# Computed band gap, electron affinity, mean nearest-neighbour distance and ionisation energy for single layers

The table below lists the band gap, electron affinity, mean nearest-neighbour distance and ionisation energy of 12 single layers, all calculated with rSCAN in GPAW.

| crystal | band gap (eV) | electron affinity (eV) | mean nearest-neighbour distance (Å) | ionisation energy (eV) |
|---|---|---|---|---|
| PbSe | 1.647 | 3.031 | 2.785 | 4.68 |
| PbO | 3.168 | 1.852 | 2.311 | 5.02 |
| AlBSb2 | 0.950 | 4.080 | 2.252 | 5.03 |
| HfTeSe | 0.286 | 4.780 | 2.745 | 5.07 |
| MoTe2 | 1.124 | 4.000 | 2.720 | 5.12 |
| AlBAs2 | 1.764 | 3.576 | 2.055 | 5.34 |
| AlBP2 | 1.871 | 3.619 | 1.963 | 5.49 |
| MoSe2 | 1.509 | 4.113 | 2.528 | 5.62 |
| GaSe | 2.430 | 3.678 | 2.453 | 6.11 |
| ZnCdI4 | 2.601 | 3.984 | 2.895 | 6.58 |
| MgI2 | 4.258 | 2.567 | 2.937 | 6.83 |
| ZnCdCl4 | 4.809 | 3.452 | 2.499 | 8.26 |

The band gap and the electron affinity run roughly against each other: a larger band gap usually comes with a smaller electron affinity. The trend does not hold for ZnCdI4 and PbSe. With 2.601 eV, ZnCdI4 has the larger band gap (against 1.647 eV for PbSe), but its electron affinity is larger: 3.984 eV against 3.031 eV. Of the crystals listed, ZnCdCl4 has the largest band gap, 4.809 eV, and HfTeSe the smallest, 0.286 eV.